### Point defects in crystals that contain aluminium: distance to the site's neighbours and change in volume per atom

For 13 point defects in crystals that contain aluminium I calculated the distance to the site's neighbours and change in volume per atom with PBEsol, using VASP 6.6.1. The results are in the table below.

```
crystal,crystal structure,defect,mean distance to neighbours (Å),change in volume (%)
Al3InN4,Pm,12.5% C,2.0167,1.452
AlAs,rock salt,6.25% Zn,2.6506,-0.145
Al2GaIn3Sb6,Cm,11.1% Cd,2.7578,-0.498
GaAlP2,P3m1,16.7% Se,2.4813,3.587
AlN,zinc blende,12.5% Ge,1.9131,1.220
HfAlPd,half-Heusler,6.25% Ag,2.6931,0.251
MnAl,CsCl type,"Cu-doped, cell of 32 atoms",2.5107,-0.048
AlP,zinc blende,6.25% Br,2.7580,1.046
ScAlCu2O4,P2/m,25% Cd,2.1258,3.803
Ti3Al,P6_3/mmc,"Mn-doped, cell of 24 atoms",2.7875,-1.542
AlGaO3,C2/m,25% Si,1.6664,1.000
AlSb,Cmc2_1,"Mg-doped, +0.5% biaxial strain in the (11-20) plane, cell of 32 atoms",2.7665,-0.025
AlRu,CsCl type,"Ir-doped, cell of 32 atoms",2.5896,0.039
```

- The largest distance to the site's neighbours in the table belongs to Mn-doped Ti3Al (2.7875 Å), the smallest to AlGaO3 with 25% Si (1.6664 Å).
- Where the change in volume per atom is larger, the distance to the site's neighbours is usually smaller.
- One case against the trend: for AlP with 6.25% Br the change in volume per atom is 1.046 % and the distance to the site's neighbours is 2.7580 Å, for Cu-doped MnAl the change in volume per atom is −0.048 % and the distance to the site's neighbours is 2.5107 Å. The larger change in volume per atom here comes with the larger distance to the site's neighbours.